Calculations with PBEsol in the unnamed plane-wave code gave the band gap and mean nearest-neighbour distance of 12 crystals that contain potassium. These values are collected in the table.

```
crystal      structure  band gap (eV)  mean nearest-neighbour distance (Å)
K5NaMnCl8         Immm           2.49                               2.7865
KLaTiO4         P4/nmm           2.44                               2.1082
K2ZnCdP2         P-6m2           0.22                               2.7776
K2MgH4          I4/mmm           3.34                               2.2198
KAg2Cl3           Immm           1.46                               2.7016
KBiS2           P4/mmm           0.00                               2.8467
KNaNiF4           I4mm           1.58                               2.1019
KBi2       cubic Laves           0.00                               3.5330
K2ScBO4          F-43m           2.92                               1.9748
KBiS2             Imma           0.00                               2.8680
KScSn2O6        P4/mmm           1.52                               2.1507
K4Se3S3             P1           0.85                               2.5861
```

The mean nearest-neighbour distance tends to fall as the band gap rises. It is mostly smaller where the band gap is larger. Check K5NaMnCl8 and KScSn2O6 for yourself. K5NaMnCl8 has the larger band gap (2.49 eV, against 1.52 eV for KScSn2O6), yet its mean nearest-neighbour distance (2.7865 Å) is larger than that of KScSn2O6 (2.1507 Å). KBi2 has the largest mean nearest-neighbour distance in the table, at 3.5330 Å. K2ScBO4 has the smallest, at 1.9748 Å.